### Table of point defects in crystals that contain carbon with density of states near the Fermi level and distance to the site's neighbours

The following table holds density of states near the Fermi level and distance to the site's neighbours of 11 point defects in crystals that contain carbon, as computed with r2SCAN in GPAW.

| crystal | crystal structure | defect | DOS within 0.4 eV of the Fermi level (states/eV per atom) | mean distance to neighbours (Å) |
|---|---|---|---|---|
| Ti2C | Fd-3m | 25% S | 0.776 | 2.310 |
| ZrNbC2 | R-3m | W-doped, cell of 28 atoms | 0.293 | 2.221 |
| Ta2VC3 | I4/mmm | 25% Sc | 0.414 | 2.216 |
| W2MoC3 | P-6m2 | 16.7% P | 0.207 | 2.416 |
| TaNbC | P3m1 | 25% V | 0.341 | 2.099 |
| Ti3VAl2C2 | P3m1 | 25% N | 0.443 | 2.057 |
| TaMoC2 | P-6m2 | 25% Nb | 0.499 | 2.272 |
| Si2GeC | P-4m2 | 25% Al | 0.127 | 2.060 |
| Si3C | P-4m2 | 16.7% Al | 0.234 | 2.379 |
| ZrTiC2 | R-3m | 14.3% W | 0.184 | 2.191 |
| NbWC | P4/nmm | Ta-doped, cell of 24 atoms | 0.476 | 2.231 |

Among these crystals, W2MoC3 with 16.7% P shows the largest distance to the site's neighbours (2.416 Å), while Ti3VAl2C2 with 25% N shows the smallest (2.057 Å). The density of states near the Fermi level does not follow the distance to the site's neighbours in any clear way here.